Computed substitution energy and maximum gap near the Fermi level for selected point defects in crystals that contain silicon

In the table, 10 point defects in crystals that contain silicon appear with their substitution energy and maximum gap near the Fermi level. Each value was calculated with r2SCAN in GPAW.

| crystal | crystal structure | defect | substitution energy (eV) | max. gap near the Fermi level (eV) |
|---|---|---|---|---|
| Be2SiGeP4 | I-4 | S-doped, cell of 32 atoms | 0.436 | 0.96 |
| CdSiAs2 | I-42d | Ga-doped, cell of 40 atoms | 0.890 | 0.87 |
| Si3N4 | P31c | O-doped, cell of 28 atoms | 1.737 | 5.09 |
| Si3Ge2 | R-3m | Sb-doped, cell of 30 atoms | 1.168 | 0.51 |
| SiSn5C6 | P31m | N-doped, cell of 36 atoms | 0.132 | 1.36 |
| Si7Ge9 | P3m1 | Sb-doped, cell of 48 atoms | 1.120 | 0.33 |
| Si5GeSnC5 | R3 | B-doped, cell of 24 atoms | 1.587 | 1.73 |
| SiB3 | Imma | Ge-doped, cell of 32 atoms | 3.357 | 1.10 |
| Si2GeN4 | R3m | O-doped, cell of 28 atoms | −0.112 | 2.30 |
| Si2Sn | I-4m2 | Al-doped, cell of 30 atoms | 0.267 | 0.39 |

Sorting the crystals by substitution energy left their maximum gap near the Fermi level values in no recognisable order.